The table lists the Debye temperature and formation energy of 6 crystals of space group Pmm2 that contain nickel, calculated with SevenNet-0 in SevenNet.

\begin{tabular}{lrr}
\hline
crystal & elastic Debye temperature (K) & formation energy (eV/atom) \\
\hline
NiCu5Sn2 & 222 & -0.0348 \\
CoNi2Pt & 343 & -0.0266 \\
FeCoNi2 & 352 & -0.0180 \\
MnCo2Ni & 371 & 0.0395 \\
MnFeCo2Ni4 & 382 & -0.0122 \\
CoNi2Cu & 385 & 0.0746 \\
\hline
\end{tabular}

As a rule, a higher formation energy goes with a higher Debye temperature, though not in every case. Compare MnCo2Ni (formation energy 0.0395 eV/atom, Debye temperature 371 K) with MnFeCo2Ni4 (formation energy -0.0122 eV/atom, Debye temperature 382 K). The formation energy is higher for MnCo2Ni, but the Debye temperature is lower, contrary to the tendency. The formation energy ranges from -0.0348 eV/atom for NiCu5Sn2 to 0.0746 eV/atom for CoNi2Cu.